Films that contain silicon: mean nearest-neighbour distance, work function and density of states near the Fermi level

Calculated with r2SCAN in the unnamed plane-wave code: mean nearest-neighbour distance, work function and density of states near the Fermi level of 19 films that contain silicon.

```
crystal          crystal structure                     film  mean nearest-neighbour distance (Å)  work function (eV)  DOS within 0.2 eV of the Fermi level (states/eV per atom)
Ta10Ni2Si3(101)                  –  10 Å, Ni at the surface                                2.546                4.34                                                        0.9
Hf2Si(100)                       –  10 Å, Hf at the surface                                2.683                2.91                                                        0.6
Pd5PtSi3(010)                 Amm2                   16.7 Å                                2.421                4.67                                                        0.2
SiSn2Pb(010)                P2_1/m                    6.7 Å                                2.701                4.62                                                        0.4
Ti2MoSi6(001)                 C222                   19.4 Å                                2.541                3.68                                                        0.5
WMoSi3Ge(010)                 Amm2                    6.8 Å                                2.537                4.28                                                        0.6
BaPt4Si4(001)                 I4/m                    9.2 Å                                2.485                4.03                                                        0.3
CoIrSiGe(001)                 P2_1                   14.1 Å                                2.332                4.73                                                        0.6
VSi2(11-20)                 P6_222                    7.5 Å                                2.447                4.42                                                        0.6
Hf2TaSi2(100)               P4/mbm                   10.2 Å                                2.578                3.98                                                        0.7
W2MoSi6(100)                  C2/m                    3.9 Å                                2.426                4.79                                                        0.8
Pt2SiGe(100)                  Pmma                    5.0 Å                                2.437                4.81                                                        0.1
Pt2Si(10-10)                 P-62m                    5.6 Å                                2.368                5.21                                                        0.4
Sc2AlSi2(100)               P4/mbm                   19.6 Å                                2.549                3.57                                                        0.4
MoSiC2(11-20)               P6_3mc                    6.2 Å                                1.864                4.76                                                        0.3
CuIr3Si2(100)                    –   8 Å, Cu at the surface                                2.407                4.91                                                        0.6
TiSiGe(100)                   C2/c                    8.5 Å                                2.554                4.26                                                        0.4
IrRuSi2(110)                     –  15 Å, Ru at the surface                                2.463                4.85                                                        0.4
PdSi(001)                        –  12 Å, Si at the surface                                2.423                4.66                                                        0.4
```

The table shows a tendency: a larger mean nearest-neighbour distance goes mostly with a smaller work function. Against the trend, SiSn2Pb(010) has a larger mean nearest-neighbour distance than Ti2MoSi6(001), 2.701 Å against 2.541 Å, and a work function that is larger, 4.62 eV against 3.68 eV. The work function ranges from 2.91 eV for Hf2Si(100) to 5.21 eV for Pt2Si(10-10). Split the table into the 3 crystals that contain iridium and the rest. The mean work function is 4.83 eV in the first group and 4.31 eV in the second.